Calculated density of states near the Fermi level and Fermi velocity for crystals of three elements

Calculated with LDA+SOC in GPAW 26.7.0, the density of states near the Fermi level and Fermi velocity of 15 crystals of three elements are listed here. The crystal structures were relaxed beforehand with PBEsol.

| crystal | structure | DOS within 0.2 eV of the Fermi level (states/eV per atom) | mean Fermi velocity (×10⁵ m/s) |
|---|---|---|---|
| VRuSi | half-Heusler | 1.5 | 2.3 |
| ZrRuSi | half-Heusler | 1.5 | 2.7 |
| NbRuSi | half-Heusler | 1.2 | 3.2 |
| TiNbC | P3m1 | 1.0 | 2.6 |
| Hf2NiRu | P4/mmm | 0.7 | 3.9 |
| Zr2NiPt | Amm2 | 0.6 | 3.2 |
| NbVC | P3m1 | 0.6 | 2.3 |
| TaNbC | P3m1 | 0.3 | 3.0 |
| GeSn2C | Pmm2 | 0.3 | 7.2 |
| Cu2NF | P-4m2 | 0.3 | 3.6 |
| TiTaC2 | P4/mmm | 0.3 | 6.8 |
| Cu2PF | P-4m2 | 0.3 | 6.6 |
| Cu2AsF | P-4m2 | 0.2 | 6.9 |
| Hf2CN | R-3m | 0.2 | 8.8 |
| Ta2SeC | Imm2 | 0.2 | 3.2 |

A higher density of states near the Fermi level tends to go with a lower Fermi velocity, with some exceptions. Hf2NiRu and TaNbC go against this tendency. The density of states near the Fermi level of Hf2NiRu is 0.7 states/eV per atom and that of TaNbC is 0.3 states/eV per atom, but the Fermi velocity of Hf2NiRu, 3.9 ×10⁵ m/s, is higher than that of TaNbC, 3.0 ×10⁵ m/s. Mean Fermi velocity: 2.8 ×10⁵ m/s for the 4 crystals that contain niobium, 5.0 ×10⁵ m/s for the others. In the series Cu2NF 3.6 ×10⁵ m/s, Cu2PF 6.6 ×10⁵ m/s, Cu2AsF 6.9 ×10⁵ m/s, one element moves down its group and the Fermi velocity rises each time.